For 18 point defects in crystals that contain platinum, the change in volume per atom and density of states near the Fermi level were calculated with PBEsol, using VASP, and are collected in the following table.

```
crystal     crystal structure                                           defect  change in volume (%)  DOS within 0.4 eV of the Fermi level (states/eV per atom)
CoPt                   P4/mmm                                           25% Ir                −1.113                                                       1.31
FeNi5Pt2               P4/mmm                                           20% Pd                 4.570                                                       1.22
Co4PdPt3                 Cmmm                                         8.33% Ni                −1.070                                                       1.19
Fe3Pd3Pt2               P-4m2                                           25% Zn                −0.829                                                       0.88
Fe6CoPt                P4/mmm                       Al-doped, cell of 32 atoms                 0.453                                                       0.81
La3Pt3Bi4               I-43d                                         16.7% Hf                −2.118                                                       0.71
CaPt5                  P6/mmm                       Sr-doped, cell of 36 atoms                 0.469                                                       0.67
PtTe                NiAs type                       Mn-doped, cell of 32 atoms                 0.016                                                       0.54
GdPt2Sn              P6_3/mmc                                         12.5% Al                −0.861                                                       0.49
Pt2SnPb7                   Cm                                         7.14% Sb                −0.574                                                       0.48
AlPt3                  P4/mbm                                         4.17% Zn                −0.275                                                       0.45
GaInPt           half-Heusler                       Pd-doped, cell of 24 atoms                −0.140                                                       0.43
PdPtSi2                Pmc2_1  25% As, +2.4% biaxial strain in the (010) plane                 2.140                                                       0.33
PtTeS                    P3m1                       Cl-doped, cell of 27 atoms                −0.075                                                       0.31
Ni2PtIrSi4                 Pm                                         6.25% Ge                 0.634                                                       0.30
Al3NiPt                  P3m1                       Co-doped, cell of 30 atoms                −1.464                                                       0.27
Al3Pt5                   Pbam                       Zn-doped, cell of 32 atoms                −0.160                                                       0.24
Al4CuPt3                   R3                       Ge-doped, cell of 32 atoms                 0.444                                                       0.24
```

Within this table, the density of states near the Fermi level gives no clear indication of the change in volume per atom. For the 3 crystals that contain iron, the mean change in volume per atom is 1.398 %. For the remaining ones, it is −0.276 %. The change in volume per atom is largest for FeNi5Pt2 with 20% Pd (4.570 %) and smallest for La3Pt3Bi4 with 16.7% Hf (−2.118 %).